Crystals of three elements: mean nearest-neighbour distance, shear modulus and elastic constant C13

The table lists the mean nearest-neighbour distance, shear modulus and elastic constant C13 of 15 crystals of three elements, all calculated with PET-MAD-S 1.6 in UPET.

```
crystal            mean nearest-neighbour distance (Å)  shear modulus (GPa)  C13 (GPa)
BaLiBi (P-6m2)                                  3.1353                19.42       8.66
K3Na2Br5 (I4/mmm)                               3.1175                10.52       5.46
CdPb3S4 (R-3m)                                  2.8979                22.80      47.87
Zn3Ag3Au2 (P4mm)                                2.7362                24.46      85.56
TiInRu2 (P4/mmm)                                2.6880                84.24     100.90
Ge2Sn9C (P3m1)                                  2.6301                18.53      30.90
WSbAs3 (R-3c)                                   2.5581                30.26      77.45
Cu4SbAs (P4mm)                                  2.5093                19.53      88.35
Nb4As3C (P3m1)                                  2.5053               103.83     148.42
AlGa4As5 (I-4m2)                                2.4556                40.27      45.92
AlGa2P3 (I-4m2)                                 2.3627                48.41      57.32
Hf2Ta3C5 (I4/mmm)                               2.2380               153.33      72.10
TaNbN (P4/nmm)                                  2.2259               117.73     152.03
In5AsN4 (R3m)                                   2.1993                38.42      69.01
ReMoO6 (P4/mmm)                                 1.8686               119.41      52.38
```

The largest mean nearest-neighbour distance belongs to BaLiBi (3.1353 Å) and the smallest to ReMoO6 (1.8686 Å). The mean nearest-neighbour distance and the shear modulus broadly run against each other: crystals whose mean nearest-neighbour distance is larger mostly have a lower shear modulus.

Nb4As3C and In5AsN4 do not fit the pattern. With 2.5053 Å, Nb4As3C has a larger mean nearest-neighbour distance than In5AsN4 with 2.1993 Å, yet the shear modulus of Nb4As3C (103.83 GPa) is higher than that of In5AsN4 (38.42 GPa). Zn3Ag3Au2 and TiInRu2 have almost the same mean nearest-neighbour distance (2.7362 Å and 2.6880 Å) but a clearly different shear modulus (24.46 GPa and 84.24 GPa).